The table lists minimum direct gap and density for 12 crystals of three elements, calculated with LDA in GPAW.

```
crystal	structure	minimum direct gap (eV)	density (g/cm³)
SiGeO4	I-4	4.81	3.08
RuAsS	P2_1/c	1.34	7.38
CaZrO3	cubic perovskite	3.54	4.48
GaH2N	P3m1	3.44	3.56
LiNbO2	P6_3/mmc	1.69	5.99
AlIn2P3	I-4m2	1.31	4.21
ZrZnN2	P3m1	2.64	6.58
SiSeS	P3m1	1.37	4.05
LaNbO4	P-4m2	2.03	6.84
AlGaO3	R3m	3.06	5.09
Be4Te3Se	P-4m2	1.70	5.13
B4PN3	Imm2	1.00	2.36
```

Within these crystals, minimum direct gap says little about density.